**Calculated net spin moment per atom, density, formation energy and volume per atom for crystals of space group P3m1 that contain oxygen**

For 12 crystals of space group P3m1 that contain oxygen, the table gives the net spin moment per atom, density, formation energy and volume per atom as calculated with PBE in VASP.

| crystal | net moment per atom (μB) | density (g/cm³) | formation energy (eV/atom) | volume per atom (Å³) |
|---|---|---|---|---|
| LaFeO3 | 1.000 | 5.7 | -2.09 | 14.2 |
| La2YTiO6 | 0.100 | 6.0 | -3.15 | 14.1 |
| Ce2LuScO6 | 0.200 | 7.0 | -3.32 | 14.1 |
| MnZn3Cd2O6 | 0.404 | 5.6 | -1.24 | 14.0 |
| LaY2TiO6 | 0.100 | 5.7 | -3.20 | 13.5 |
| MgCdCu2O4 | 0.181 | 5.2 | -1.08 | 13.1 |
| MgCdCo2O4 | 0.755 | 5.1 | -1.21 | 13.1 |
| GdScO3 | 1.400 | 6.4 | -3.40 | 13.0 |
| MnZn5O6 | 0.408 | 5.2 | -1.41 | 12.6 |
| MgCu5O6 | 0.135 | 5.1 | -0.79 | 11.8 |
| Mg2CdCo3O6 | 0.750 | 5.9 | -1.33 | 10.2 |
| Mg2Co3GeO6 | 0.750 | 5.4 | -1.27 | 10.1 |

Of all entries, MgCu5O6 shows the highest formation energy (-0.79 eV/atom), while GdScO3 shows the lowest formation energy (-3.40 eV/atom). Crystals with a higher density mostly have a lower formation energy. The tendency fails for MnZn3Cd2O6 against MnZn5O6: the density of MnZn3Cd2O6 is higher (5.6 g/cm³ versus 5.2 g/cm³), and still its formation energy is higher (-1.24 eV/atom versus -1.41 eV/atom). If we take the 5 crystals that contain magnesium, their formation energy averages -1.14 eV/atom. The rest average -2.54 eV/atom.

As a rule, PBE slightly overestimates volumes, which makes the densities slightly too low.